This page collects calculated minimum optical phonon frequency and maximum zone-centre phonon frequency without LO shift for 8 crystals of space group Pnma. The calculations used PET-OMAD-S as implemented in UPET. The mean atomic mass is not a calculated result. It follows from the formula.

| crystal | min. optical phonon at Γ (cm⁻¹) | max. phonon at Γ, no LO shift (cm⁻¹) | mean atomic mass (u) |
|---|---|---|---|
| LiMgP | 133 | 416 | 21 |
| HfSi | 109 | 395 | 103 |
| HfWSi | 100 | 413 | 130 |
| Li3PO4 | 88 | 1113 | 14 |
| ZrPtSi | 83 | 372 | 105 |
| LuPtSi | 71 | 328 | 133 |
| Mg3PN | 53 | 575 | 24 |
| Sr2Sn | 49 | 139 | 98 |

The maximum zone-centre phonon frequency without LO shift and the mean atomic mass tend to move in opposite directions: where the maximum zone-centre phonon frequency without LO shift is higher, the mean atomic mass is usually lower. The tendency does not hold for HfWSi and Sr2Sn. With a maximum zone-centre phonon frequency without LO shift of 413 cm⁻¹ against 139 cm⁻¹, HfWSi still has a mean atomic mass of 130 u, which is higher than the 98 u of Sr2Sn. The maximum zone-centre phonon frequency without LO shift is highest for Li3PO4 and lowest for Sr2Sn, with values of 1113 cm⁻¹ and 139 cm⁻¹. Among the 3 crystals that contain phosphorus, the maximum zone-centre phonon frequency without LO shift averages 701 cm⁻¹. The other crystals average 329 cm⁻¹.